Using GPAW 26.7.0 at the HSE06@PBE level, we calculated the electron affinity and minimum direct gap of 13 films with (110) faces that contain selenium. The table summarizes the results. Prior relaxation of the structures used PBE.

```
crystal	crystal structure	film	electron affinity (eV)	minimum direct gap (eV)
Y2Si2SeO6(110)	–	11 Å, Se at the surface	2.18	5.27
CdSe(110)	zinc blende	4.4 Å	3.68	2.66
GeSe2(110)	I-42d	10.7 Å	4.45	2.34
Na2Se(110)	antifluorite	14.5 Å	2.49	2.86
Pb3SeS2(110)	I4/mmm	6.1 Å	2.87	1.95
SnSe2(110)	I-42d	22.3 Å	4.83	1.96
BaSe(110)	rock salt	18.9 Å	2.03	2.53
Cd7Se2S5(110)	–	15 Å, Se at the surface	4.34	2.01
Cd2TeSe(110)	–	9 Å, Te at the surface	3.86	1.86
Si4SeO7(110)	–	12 Å, Se at the surface	3.48	3.87
PtSnSe4(110)	Imma	10.9 Å	5.12	0.94
Cd3Se2S(110)	–	13 Å, S at the surface	4.53	1.77
SiSe2(110)	I-42d	8.5 Å	4.02	2.83
```

In most cases, the minimum direct gap is smaller where the electron affinity is larger. The trend does not hold for Si4SeO7(110) and BaSe(110). Although the electron affinity of Si4SeO7(110) is larger (3.48 eV versus 2.03 eV), its minimum direct gap, 3.87 eV, is larger than that of BaSe(110), 2.53 eV. Averaged over the 3 crystals that contain silicon, the minimum direct gap is 3.99 eV. The remaining crystals average 2.09 eV.